Each row of the table belongs to one of 8 crystals that contain selenium and shows its density and band gap, as VASP calculates them with PBEsol.

```
crystal	density (g/cm³)	band gap (eV)
In4TeSeS2 (Fmm2)	5.66	0.000
Mg8Se5S3 (I4/mmm)	3.71	1.951
CuGeBiSe (R3m)	7.00	0.000
K3BaSe2Cl (P4/mmm)	2.80	1.059
PtBiSe (P2_13)	11.97	0.000
MgZn3Se2S2 (R3m)	4.24	1.531
Ge2Pb2TeSe2S (P4/mmm)	7.01	0.000
Ga4TeSeS2 (Pm)	4.47	1.160
```

Of all entries, PtBiSe has the highest density, at 11.97 g/cm³, and K3BaSe2Cl the lowest density, at 2.80 g/cm³. Crystals with a larger band gap mostly have a lower density. Compare MgZn3Se2S2 with K3BaSe2Cl: the band gap is 1.531 eV for MgZn3Se2S2 and 1.059 eV for K3BaSe2Cl, while the density is 4.24 g/cm³ and 2.80 g/cm³. So the crystal with the larger band gap here has the higher density.